For 10 crystals that contain phosphorus, mean nearest-neighbour distance and minimum direct gap were calculated with MS2 using VASP. The results are tabulated below. Mean atomic masses follow from the chemical formulas and are not results of the calculations.

| crystal | structure | mean nearest-neighbour distance (Å) | mean atomic mass (u) | minimum direct gap (eV) |
|---|---|---|---|---|
| GaP | zinc blende | 2.357 | 50.35 | 2.446 |
| InP | zinc blende | 2.557 | 72.90 | 1.003 |
| BP | zinc blende | 1.958 | 20.89 | 4.204 |
| AlP | zinc blende | 2.367 | 28.98 | 4.056 |
| In2AsP | R3m | 2.579 | 83.88 | 0.408 |
| In4AsP3 | P-43m | 2.571 | 78.39 | 0.728 |
| GaBPN | Pmn2_1 | 1.767 | 31.38 | 2.014 |
| Al3InSbP3 | Pmm2 | 2.445 | 51.31 | 1.259 |
| Li3P | P6_3/mmc | 2.448 | 12.95 | 2.414 |
| In4SbP3 | P-43m | 2.606 | 84.25 | 0.331 |

The minimum direct gap and the mean nearest-neighbour distance largely run against each other: a larger minimum direct gap usually comes with a smaller mean nearest-neighbour distance. The trend does not hold for AlP and GaBPN. With 4.056 eV against 2.014 eV, the minimum direct gap of AlP is larger, while its mean nearest-neighbour distance, 2.367 Å against 1.767 Å, is larger.